This table brings together 10 crystals of two elements and their Fermi velocities. The numbers come from PBE calculations run in FLEUR MaX-R8.1. The structures used here come from an earlier relaxation with LDA. Keep in mind that the mean atomic mass column is taken from the formula, not from the calculations.

```
crystal   structure  mean atomic mass (u)  mean Fermi velocity (×10⁵ m/s)
Na2H      CdI2 type                  15.7                            7.72
InAg3    Cu3Au type                 109.6                           12.54
AuPd           R-3m                 151.7                            5.14
MoN       NiAs type                  55.0                            7.06
AlIr      CsCl type                 109.6                            4.76
SmBi      rock salt                 179.7                            0.78
NiCu           R-3m                  61.1                            3.65
Hg2H      CdI2 type                 134.1                           11.21
VH        rock salt                  26.0                            3.01
YSn3     Cu3Au type                 111.3                            7.40
```

Of all the crystals in the table, InAg3 has the highest Fermi velocity at 12.54 ×10⁵ m/s, while SmBi has the lowest Fermi velocity at 0.78 ×10⁵ m/s. We looked for a connection between the Fermi velocity and the mean atomic mass in these data, but there is no clear one.